Crystals of two elements compared by longitudinal speed of sound, elastic constant C44 and bulk modulus

The table covers 9 crystals of two elements. For each one it lists the longitudinal speed of sound, elastic constant C44 and bulk modulus, as calculated in VASP with PBE.

```
crystal   structure  longitudinal speed of sound (km/s)  C44 (GPa)  bulk modulus (GPa)
VH2        fluorite                                 8.0       96.3                 176
TlI       rock salt                                 1.9        3.1                  14
AlRh           P3m1                                 5.5       33.5                 144
Pd3Pt    Cu3Au type                                 4.3       70.5                 189
YTl3     Cu3Au type                                 2.5       19.3                  47
PtRu3    Cu3Au type                                 6.1      226.9                 298
B6Sb           R-3m                                 9.0      130.8                 160
TbO       rock salt                                 4.9       70.0                 127
SrTl      CsCl type                                 2.6       21.7                  25
```

The highest longitudinal speed of sound in the table belongs to B6Sb, at 9.0 km/s, and the lowest to TlI, at 1.9 km/s. As a rule, the crystals with a higher longitudinal speed of sound also have a higher elastic constant C44, though the rule is not strict.

AlRh and Pd3Pt run against this: AlRh has the higher longitudinal speed of sound (5.5 km/s against 4.3 km/s), yet its elastic constant C44 is lower (33.5 GPa against 70.5 GPa). If we split the table, the 3 crystals that contain thallium average 2.3 km/s in longitudinal speed of sound, and the rest average 6.3 km/s.